# Table of maximum gap near the Fermi level and distance to the site's neighbours for point defects in crystals that contain lead

Below you'll find 12 point defects in crystals that contain lead with their maximum gap near the Fermi level and distance to the site's neighbours. These are calculated values. The method was PBE, run in GPAW 26.7.0.

| crystal | crystal structure | defect | max. gap near the Fermi level (eV) | mean distance to neighbours (Å) |
|---|---|---|---|---|
| NbCoPb | Imm2 | 25% Fe, +3% biaxial strain in the (110) plane | 0.2 | 2.645 |
| Pb2TeS | R-3m | 25% Se, −1.5% biaxial strain in the (0001) plane | 0.3 | 3.068 |
| MgPb2SeS2 | Immm | Sb-doped, cell of 30 atoms | 0.3 | 2.834 |
| CdPb2SeS2 | P3m1 | Bi-doped, cell of 24 atoms | 0.6 | 2.919 |
| PbIF | – | Bi-doped, sheet, cell of 24 atoms | 0.9 | 3.093 |
| CsPbI3 | I4/mcm | 8.33% S | 1.2 | 2.638 |
| Rb2PbO3 | Cmc2_1 | Sn-doped, cell of 36 atoms | 1.4 | 2.079 |
| ZrTiPb2O6 | Pmm2 | 8.33% N | 1.7 | 2.139 |
| SrTi2PbO6 | P4mm | 12.5% Ta | 1.8 | 1.978 |
| PbTiO3 | P4mm | 25% Sb | 2.0 | 2.114 |
| BaZr2PbO6 | Pmm2 | 8.33% Cl | 3.1 | 2.549 |
| PbF2 | fluorite | Ag-doped, cell of 24 atoms | 4.3 | 2.593 |

The largest maximum gap near the Fermi level belongs to Ag-doped PbF2, with 4.3 eV. The smallest belongs to NbCoPb with 25% Fe, with 0.2 eV. Crystals with a larger maximum gap near the Fermi level mostly have a smaller distance to the site's neighbours. It is a tendency, not a strict rule. Bi-doped PbIF is one case that doesn't fit. Its maximum gap near the Fermi level of 0.9 eV is larger than the 0.2 eV of NbCoPb with 25% Fe. Its distance to the site's neighbours of 3.093 Å is larger than the 2.645 Å of NbCoPb with 25% Fe. For the 3 crystals that contain sulfur, I get a mean maximum gap near the Fermi level of 0.4 eV. The remaining ones give 1.8 eV.